## Values of density and lattice parameter a in crystals with the rock-salt structure

What follows is a table of density and lattice parameter a for 11 crystals with the rock-salt structure, computed with RPBE in VASP 6.6.1. The mean atomic mass column did not need any calculation, since it comes straight from the chemical formula.

```json
[
  {"crystal": "PbTe", "density (g/cm³)": 7.55, "a (Å)": 6.6528, "mean atomic mass (u)": 167},
  {"crystal": "InHg", "density (g/cm³)": 8.37, "a (Å)": 6.3029, "mean atomic mass (u)": 158},
  {"crystal": "HgTe", "density (g/cm³)": 9.00, "a (Å)": 6.2328, "mean atomic mass (u)": 164},
  {"crystal": "TiTe", "density (g/cm³)": 6.27, "a (Å)": 5.7055, "mean atomic mass (u)": 88},
  {"crystal": "PtSb", "density (g/cm³)": 12.13, "a (Å)": 5.5765, "mean atomic mass (u)": 158},
  {"crystal": "InPd", "density (g/cm³)": 8.55, "a (Å)": 5.5602, "mean atomic mass (u)": 111},
  {"crystal": "MgS", "density (g/cm³)": 2.56, "a (Å)": 5.2716, "mean atomic mass (u)": 28},
  {"crystal": "BeAu", "density (g/cm³)": 11.65, "a (Å)": 4.8975, "mean atomic mass (u)": 103},
  {"crystal": "ZrN", "density (g/cm³)": 7.09, "a (Å)": 4.6197, "mean atomic mass (u)": 53},
  {"crystal": "MnO", "density (g/cm³)": 5.09, "a (Å)": 4.5228, "mean atomic mass (u)": 35},
  {"crystal": "TaN", "density (g/cm³)": 14.78, "a (Å)": 4.4419, "mean atomic mass (u)": 97}
]
```

The mean atomic mass and the lattice parameter a mostly move together in this table, with a higher mean atomic mass usually meaning a larger lattice parameter a. The tendency does not hold for TaN and MgS. Although TaN has a higher mean atomic mass (97 u against 28 u), its lattice parameter a (4.4419 Å) is smaller than that of MgS (5.2716 Å). InPd and TiTe go against the trend as well. The mean atomic mass of InPd is higher (111 u compared with 88 u), but its lattice parameter a (5.5602 Å) is smaller than that of TiTe (5.7055 Å). Averaged over the 3 crystals that contain tellurium, the lattice parameter a is 6.1970 Å. For the remaining crystals the mean is 5.1491 Å.

The volumes from RPBE are usually a little larger than measured, which puts the densities a little too low.